## Change in volume per atom and distance to the site's neighbours of indium-doped crystals

Below are change in volume per atom and distance to the site's neighbours for 10 indium-doped crystals. The values were computed with PET-OMat-S, using UPET 0.3.1.

| crystal | crystal structure | defect | change in volume (%) | mean distance to neighbours (Å) |
|---|---|---|---|---|
| Zn2SiO4 | I-42d | In-doped, cell of 42 atoms | 1.66 | 2.104 |
| TiRuO4 | Cmmm | In-doped, cell of 24 atoms | 3.24 | 2.161 |
| ZnGeN2 | R3m | In-doped, cell of 28 atoms | 1.76 | 2.178 |
| ScAlO3 | R32 | In-doped, cell of 40 atoms | 2.59 | 2.179 |
| Mg2PN3 | Cmc2_1 | In-doped, cell of 48 atoms | 1.10 | 2.182 |
| TiCo2Sn | Heusler | In-doped, cell of 32 atoms | −0.01 | 2.652 |
| ZrAl2 | P6_3/mmc | In-doped, cell of 36 atoms | 0.99 | 2.737 |
| Si3GeSnC3 | P3m1 | In-doped, cell of 32 atoms | 0.98 | 2.804 |
| AuPtSn2 | P-3m1 | In-doped, cell of 36 atoms | −0.09 | 2.856 |
| Nb3Al | Pm-3n | In-doped, cell of 32 atoms | 0.93 | 2.996 |

Crystals with a larger change in volume per atom mostly have a smaller distance to the site's neighbours. The tendency does not hold for In-doped ScAlO3 and In-doped Zn2SiO4. Although the change in volume per atom of In-doped ScAlO3 (2.59 %) is larger than that of In-doped Zn2SiO4 (1.66 %), its distance to the site's neighbours (2.179 Å) is larger than that of In-doped Zn2SiO4 (2.104 Å).